Point defects in crystals that contain germanium: outward shift of the neighbours and defect formation energy

Listed are 14 point defects in crystals that contain germanium with their outward shift of the neighbours and defect formation energy, as calculated with LDA in CP2K 2026.2.

```
crystal     crystal structure                                                                   defect  mean outward shift of neighbours (Å)  defect formation energy (eV)
Si2GeC                  P-4m2                                       C-on-Si antisite, cell of 32 atoms                                  -0.3                          2.69
Ge2TeS                     Pm                                             Te vacancy, cell of 31 atoms                                  -0.2                          1.66
GaGe3BiTe6                R3m                               Ge vacancy (site 2 of 3), cell of 32 atoms                                   0.0                          1.02
SiGe2Sn                  P3m1              Ge-on-Si antisite (next to 1 Ge and 3 Si), cell of 32 atoms                                   0.0                         -0.08
Si3Ge                      C2                              Si vacancy (next to 4 Si), cell of 23 atoms                                  -0.3                          2.92
Ge                    diamond                                             Ge vacancy, cell of 31 atoms                                  -0.3                          2.70
Si2GeSn                  Pmm2    Sn vacancy, +1.5% biaxial strain in the (001) plane, cell of 31 atoms                                  -0.4                          3.27
GeSeS                       –                                S-on-Se antisite, sheet, cell of 36 atoms                                   0.0                         -0.46
Si2Ge3Sn                 P3m1                        Sn-on-Ge antisite (site 1 of 6), cell of 48 atoms                                   0.1                          0.22
SiGe                     Imm2                               Si vacancy (site 3 of 5), cell of 31 atoms                                  -0.2                          2.99
Ge2SnSe2S                P3m1                                       Se-on-S antisite, cell of 24 atoms                                   0.0                          0.26
Ge3Sn                    P3m1                        Sn-on-Ge antisite (site 2 of 6), cell of 32 atoms                                   0.1                          0.22
GeSnSe4                 P-3m1                                      Ge-on-Sn antisite, cell of 36 atoms                                  -0.1                          0.55
GeTe                       Cm  Te vacancy, −1.6% biaxial strain in the (10-10) plane, cell of 31 atoms                                  -0.1                          2.26
```

A larger outward shift of the neighbours generally goes with a lower defect formation energy in this set. An exception: the outward shift of the neighbours of the Sn-on-Ge antisite in Si2Ge3Sn is larger than that of the S-on-Se antisite in GeSeS (0.1 Å against 0.0 Å), whereas its defect formation energy is higher (0.22 eV against -0.46 eV). Of the crystals listed, the Sn vacancy in Si2GeSn has the highest defect formation energy (3.27 eV) and the S-on-Se antisite in GeSeS the lowest defect formation energy (-0.46 eV). Separating the 3 crystals that contain selenium gives a mean defect formation energy of 0.12 eV for them and 1.81 eV for the rest.

The defects carry no charge, and atoms added or removed are taken from or given to the pure elements.